The following table gives the change in volume per atom and distance to the site's neighbours for 14 silver-doped crystals. The values are results of PET-OMAD-S calculations run in UPET.

| crystal | crystal structure | defect | change in volume (%) | mean distance to neighbours (Å) |
|---|---|---|---|---|
| TlMo3Se3 | P6_3/m | Ag-doped, cell of 28 atoms | -0.685 | 3.46 |
| Sc | fcc | Ag-doped, cell of 27 atoms | -1.682 | 3.17 |
| ZnPb | CsCl type | Ag-doped, cell of 32 atoms | 0.104 | 3.10 |
| Na2HgSn | F-43m | Ag-doped, cell of 32 atoms | -1.228 | 3.05 |
| LuInAu2 | Heusler | Ag-doped, cell of 32 atoms | -0.613 | 2.94 |
| HgCdTe2 | Cm | Ag-doped, cell of 36 atoms | -0.675 | 2.74 |
| ZnCd2Te3 | Imm2 | Ag-doped, cell of 30 atoms | -0.715 | 2.74 |
| CuAu | P4/mmm | Ag-doped, cell of 32 atoms | -0.087 | 2.72 |
| Al4CuPt3 | R3 | Ag-doped, cell of 32 atoms | 1.017 | 2.66 |
| Cd2AsP3 | C2 | Ag-doped, cell of 24 atoms | -1.113 | 2.55 |
| Cu3AsSe4 | I-42m | Ag-doped, cell of 32 atoms | 1.591 | 2.54 |
| Hf2PtIrSi2 | Pmc2_1 | Ag-doped, cell of 24 atoms | 0.540 | 2.53 |
| SrCaZn4P4 | C2/m | Ag-doped, cell of 30 atoms | 0.606 | 2.52 |
| CuOsO3 | R-3c | Ag-doped, cell of 40 atoms | 1.166 | 2.15 |

The crystals Ag-doped Cu3AsSe4 and Ag-doped Sc mark the two ends of the range in change in volume per atom, with 1.591 % and -1.682 %, respectively. The change in volume per atom and the distance to the site's neighbours show a broad tendency to run in opposite directions. Crystals with a larger change in volume per atom mostly have a smaller distance to the site's neighbours. Against this tendency, Ag-doped ZnPb has a larger change in volume per atom than Ag-doped Cd2AsP3 (0.104 % and -1.113 %) but a larger distance to the site's neighbours (3.10 Å and 2.55 Å). The 4 crystals that contain copper have a mean change in volume per atom of 0.922 %, compared with -0.546 % for the remaining ones.